Calculated density, maximum zone-centre phonon frequency without LO shift and mean nearest-neighbour distance of crystals of space group I4/mmm

Below are 10 crystals of space group I4/mmm. The density, maximum zone-centre phonon frequency without LO shift and mean nearest-neighbour distance shown for them are PBEsol results from the unnamed code.

| crystal | density (g/cm³) | max. phonon at Γ, no LO shift (cm⁻¹) | mean nearest-neighbour distance (Å) |
|---|---|---|---|
| TiNbAl2 | 5.047 | 315.2 | 2.7923 |
| Al3W2 | 9.794 | 355.8 | 2.6451 |
| La4InTe3 | 6.635 | 150.1 | 3.2028 |
| ZrPd7As2 | 10.155 | 229.5 | 2.5712 |
| ThFe2Si2 | 8.723 | 427.0 | 2.4341 |
| TiTaAl2 | 7.351 | 321.0 | 2.7996 |
| Ge2SnO3 | 5.080 | 545.7 | 2.0332 |
| Al2FeNi5 | 7.556 | 379.9 | 2.4867 |
| Ba2SiO4 | 6.352 | 671.4 | 2.0653 |
| Nb3Cu2 | 8.809 | 254.0 | 2.6610 |

The maximum zone-centre phonon frequency without LO shift and the mean nearest-neighbour distance tend to go opposite ways. A higher maximum zone-centre phonon frequency without LO shift usually comes with a smaller mean nearest-neighbour distance. There can be exceptions. Not every pair follows this. For TiTaAl2, the maximum zone-centre phonon frequency without LO shift is 321.0 cm⁻¹, above the 229.5 cm⁻¹ of ZrPd7As2. But the mean nearest-neighbour distance of TiTaAl2 is 2.7996 Å, which is larger than the 2.5712 Å of ZrPd7As2. In the table, Ba2SiO4 has the highest maximum zone-centre phonon frequency without LO shift. That value is 671.4 cm⁻¹. At the other end sits La4InTe3, with 150.1 cm⁻¹.